Densities of states near the Fermi level for a set of crystals of space group I4/mmm

The table below lists the densities of states near the Fermi level of 15 crystals of space group I4/mmm, calculated with WC in Elk 10.4.9. I should mention that the geometries were relaxed with PBEsol before these calculations were done. The mean atomic mass column does not come from the calculations but from the chemical formula.

| crystal | mean atomic mass (u) | DOS within 0.2 eV of the Fermi level (states/eV per atom) |
|---|---|---|
| LaIr2Si2 | 115.90 | 0.39 |
| LaRu2Si2 | 79.44 | 0.43 |
| YAu2 | 160.95 | 0.36 |
| Hf4CN2 | 107.71 | 0.47 |
| Mg | 24.30 | 0.43 |
| In | 114.82 | 0.47 |
| Nb4CN2 | 58.81 | 0.47 |
| BaMn2Sn2 | 96.93 | 0.41 |
| MoSi2 | 50.71 | 0.08 |
| BaMn2Pb2 | 132.32 | 0.41 |
| TaAs2 | 110.26 | 0.44 |
| TaMo2 | 124.28 | 0.42 |
| LaNi2Si2 | 62.49 | 0.77 |
| TiH2 | 16.63 | 0.38 |
| Ta2CuRu | 131.63 | 0.71 |

The density of states near the Fermi level ranges from 0.08 states/eV per atom for MoSi2 to 0.77 states/eV per atom for LaNi2Si2. I don't see a clear connection between the density of states near the Fermi level and the mean atomic mass in these results.